# Mean nearest-neighbour distance and surface energy for films that contain sulfur

Calculated values (PET-OMat-S, UPET) of the mean nearest-neighbour distance and surface energy are tabulated for 8 films that contain sulfur.

\begin{tabular}{lrrrr}
\hline
crystal & crystal structure & film & mean nearest-neighbour distance (Å) & surface energy (J/m²) \\
\hline
SrLiSbS3(010) & P2\_1/c & 12.4 Å & 2.4879 & 0.6 \\
MgZn4S5(100) & Imm2 & 5.7 Å & 2.3104 & 0.5 \\
GaCuS2(110) & I-42d & 5.7 Å & 2.2480 & 0.4 \\
MgZn2CdS4(11-20) & P3m1 & 5.9 Å & 2.3581 & 0.4 \\
CdS(11-20) & wurtzite & 4.1 Å & 2.4859 & 0.3 \\
CdHgS2(11-20) & R3m & 8.4 Å & 2.5103 & 0.2 \\
Cd2HgSeS2(11-20) & P3m1 & 4.3 Å & 2.5100 & 0.2 \\
Pb2SeS(11-20) & R-3m & 4.3 Å & 2.7641 & 0.2 \\
\hline
\end{tabular}

Similar mean nearest-neighbour distance, different surface energy: SrLiSbS3(010) has 2.4879 Å and 0.6 J/m², CdS(11-20) has 2.4859 Å and 0.3 J/m². As a rule, the surface energy falls as the mean nearest-neighbour distance rises in this table. SrLiSbS3(010) and GaCuS2(110) run against this. SrLiSbS3(010) has the larger mean nearest-neighbour distance (2.4879 Å against 2.2480 Å), but its surface energy, 0.6 J/m², is higher than the 0.4 J/m² of GaCuS2(110).